Films with (11-20) faces and their surface energy, work function and density of states near the Fermi level

Below, 10 films with (11-20) faces are compared by their surface energy, work function and density of states near the Fermi level. Every entry is a calculated result, obtained with PBEsol in VASP 6.6.1.

```
crystal	crystal structure	film	surface energy (J/m²)	work function (eV)	DOS within 0.2 eV of the Fermi level (states/eV per atom)
AlInSbN(11-20)	P3m1	9.7 Å	0.2	4.40	0.1
InCuAgSn(11-20)	P3m1	6.4 Å	0.8	4.26	0.4
Ti3AlN4(11-20)	P3m1	6.4 Å	1.8	3.42	0.4
NbInSi2(11-20)	R3m	5.2 Å	1.1	4.19	0.5
PtTe2(11-20)	CdI2 type	8.1 Å	0.9	4.87	0.6
LaTiAl4(11-20)	P6/mmm	6.7 Å	1.3	3.96	0.7
CoNiO2(11-20)	R-3m	5.6 Å	1.5	4.61	0.9
Co2Cu(11-20)	CdI2 type	3.7 Å	2.5	4.47	1.0
CoCu2Ru(11-20)	P3m1	6.4 Å	2.4	4.53	1.0
ScHfSi(11-20)	P6_3/mmc	4.7 Å	1.4	3.29	1.2
```

The table shows a tendency for the density of states near the Fermi level to grow as the surface energy grows. The tendency does not hold for Ti3AlN4(11-20) and LaTiAl4(11-20): Ti3AlN4(11-20) has the higher surface energy, 1.8 J/m² against 1.3 J/m², but a lower density of states near the Fermi level, 0.4 states/eV per atom against 0.7 states/eV per atom. The density of states near the Fermi level ranges from 0.1 states/eV per atom for AlInSbN(11-20) to 1.2 states/eV per atom for ScHfSi(11-20).